# Films that contain magnesium: mean nearest-neighbour distance, ionisation energy, surface energy and minimum direct gap

For 14 films that contain magnesium, the table gives the mean nearest-neighbour distance, ionisation energy, surface energy and minimum direct gap as obtained from PBE calculations carried out with VASP.

```
crystal             crystal structure    film  mean nearest-neighbour distance (Å)  ionisation energy (eV)  surface energy (J/m²)  minimum direct gap (eV)
Mg2BeCd2Te5(11-20)                R3m   4.5 Å                                2.649                   5.756                  0.172                      2.5
MgTiO3(100)                      C2/m   6.3 Å                                1.876                   7.568                  0.234                      4.2
MgCdTe2(11-20)                    R3m   7.0 Å                                2.785                   5.490                  0.277                      1.8
MgCdSe2(11-20)                   P3m1   8.6 Å                                2.570                   6.075                  0.309                      2.0
Mg3Zn3Se5S(010)                    Cm  12.3 Å                                2.453                   5.997                  0.350                      2.1
MgTe(10-10)                 NiAs type   7.3 Å                                2.935                   5.635                  0.364                      1.9
Mg4CdSe5(11-20)                   R3m   6.4 Å                                2.549                   5.905                  0.428                      2.3
Mg5Se2S3(11-20)                   R3m   6.2 Å                                2.432                   6.018                  0.511                      2.9
MgCdS2(11-20)                    R-3m  15.2 Å                                2.567                   5.168                  0.694                      0.9
Mg2ZnO3(010)                     Immm   8.5 Å                                2.118                   5.046                  0.784                      2.4
MgTaNbO6(100)                  P4_2nm   7.2 Å                                1.919                   7.915                  0.901                      2.8
MgSnN2(11-20)                    P3m1   3.5 Å                                1.969                   5.529                  1.093                      1.3
MgSiO3(001)                      C2/c   7.4 Å                                1.696                   5.851                  1.384                      2.7
Mg4ZnO5(001)                     Immm  22.6 Å                                2.094                   4.630                  2.140                      1.8
```

There is a general tendency in the table for the ionisation energy to be higher when the minimum direct gap is larger. An exception is found in Mg2BeCd2Te5(11-20) and MgCdSe2(11-20), where the crystal with the larger minimum direct gap, Mg2BeCd2Te5(11-20) (2.5 eV against 2.0 eV), has the lower ionisation energy, 5.756 eV against 6.075 eV. The mean minimum direct gap is 2.8 eV for the 5 crystals that contain oxygen and 2.0 eV for all other crystals in the table.